The calculations cover 13 films with (001) faces. They were run with MEAM in LAMMPS. The table collects the resulting mean nearest-neighbour distance and surface energy.

```
crystal      crystal structure    film  mean nearest-neighbour distance (Å)  surface energy (J/m²)
MgAl(001)                Fd-3m   8.5 Å                                2.899                  0.712
Al(001)                    fcc  14.1 Å                                2.860                  0.848
CoCu2(001)              I4/mmm  16.9 Å                                2.515                  1.394
CoCu3(001)                Cmcm   7.0 Å                                2.487                  1.492
Co3Cu2(001)               Immm   6.3 Å                                2.458                  1.545
AlN(001)             rock salt  10.1 Å                                2.046                  1.577
Pd(001)                    fcc   3.9 Å                                2.690                  1.725
Ni3Pd2(001)               Immm   6.8 Å                                2.525                  1.825
Ni(001)                    fcc  10.4 Å                                2.476                  1.936
CoPd(001)                 C2/m   8.7 Å                                2.558                  2.035
Fe(001)                    bcc   5.7 Å                                2.466                  2.506
Zr(001)                    fcc  11.2 Å                                3.089                  2.541
Rh(001)                    fcc  13.2 Å                                2.687                  2.906
```

The surface energy and the mean nearest-neighbour distance show no clear relation in this table. For Fe(001) and Zr(001), the surface energy nearly matches, at 2.506 J/m² and 2.541 J/m². The mean nearest-neighbour distance clearly does not, at 2.466 Å and 3.089 Å.